**Films that contain zirconium: density of states near the Fermi level, surface energy and mean nearest-neighbour distance**

The following 11 films that contain zirconium are listed with their density of states near the Fermi level, surface energy and mean nearest-neighbour distance, as calculated with PBEsol in the program VASP.

```
crystal	crystal structure	film	DOS within 0.2 eV of the Fermi level (states/eV per atom)	surface energy (J/m²)	mean nearest-neighbour distance (Å)
ZrTi2N3(110)	I4/mmm	8.7 Å	0.498	1.447	2.0561
MgZr(11-20)	R-3m	6.1 Å	1.163	1.453	2.9112
ZrTiCN(110)	P4/mmm	4.5 Å	0.350	1.546	2.1144
ZrNi(010)	Cmcm	4.9 Å	1.021	1.720	2.5772
Zr2Ta3(0001)	R-3m	14.6 Å	1.520	2.007	2.7621
Zr2InNi2(100)	P4/mbm	10.7 Å	0.916	2.128	2.5756
ZrMoP2(010)	Imm2	5.1 Å	0.742	2.480	2.4349
ZrHfSi2(010)	Pmc2_1	5.2 Å	1.016	2.509	2.5464
ZrRuP(010)	Pnma	7.7 Å	0.706	2.616	2.4619
ZrTaIr2Si2(100)	Pmn2_1	5.8 Å	0.865	2.914	2.4662
ZrHfCN(11-20)	P3m1	6.4 Å	0.533	3.053	2.1336
```

- Crystals with a higher density of states near the Fermi level tend to have a larger mean nearest-neighbour distance as well.
- ZrTi2N3(110) and ZrTiCN(110) go against this tendency. The density of states near the Fermi level of ZrTi2N3(110) is higher (0.498 states/eV per atom against 0.350 states/eV per atom), while its mean nearest-neighbour distance is smaller: 2.0561 Å against 2.1144 Å.
- Among these crystals, the density of states near the Fermi level is highest for Zr2Ta3(0001) and lowest for ZrTiCN(110), at 1.520 states/eV per atom and 0.350 states/eV per atom respectively.
- Of the crystals listed, 3 contain nitrogen. Their mean density of states near the Fermi level is 0.460 states/eV per atom, while that of the others is 0.994 states/eV per atom.